For 11 films that contain hydrogen, we worked out the minimum direct gap, ionisation energy and electron affinity. The method was HSE06@PBE, and the program was GPAW. The table shows the values. The crystal structures were relaxed with r2SCAN before these calculations.

```
crystal        crystal structure    film  minimum direct gap (eV)  ionisation energy (eV)  electron affinity (eV)
Cs3HF2(001)                 Immm  19.2 Å                     3.68                    3.65                    0.65
LaHS(100)                 P4/nmm  12.2 Å                     1.70                    4.26                    2.56
SrCaOsH6(110)              F-43m   5.2 Å                     3.16                    4.64                    1.48
NaH(001)               rock salt  11.9 Å                     4.88                    4.90                    0.80
BaH2(100)                   Pnma  13.3 Å                     4.05                    5.45                    1.62
Li2HCl(11-20)               R-3m   5.0 Å                     4.43                    5.87                    1.50
SrHBr(100)                P4/nmm  10.5 Å                     4.68                    5.95                    1.27
PbHBrO(100)                 Pnma   3.6 Å                     3.76                    6.63                    3.04
LiHC2O2(010)                 P-1   4.7 Å                     4.52                    7.28                    2.83
AgHF2(11-20)                R-3m   7.4 Å                     3.97                    7.74                    3.79
CdHClO(11-20)             P6_3mc   9.1 Å                     4.46                    8.15                    3.75
```

The ionisation energy is highest for CdHClO(11-20), at 8.15 eV. It is lowest for Cs3HF2(001), at 3.65 eV. The electron affinity and the ionisation energy tend to rise together. A crystal with a larger electron affinity usually has a higher ionisation energy too. LaHS(100) does not fit the trend when compared with SrHBr(100). It has the larger electron affinity of the two (2.56 eV and 1.27 eV). However, its ionisation energy is lower (4.26 eV and 5.95 eV). Taking only the 3 crystals that contain oxygen, the mean ionisation energy is 7.35 eV. Taking all the others, it is 5.31 eV.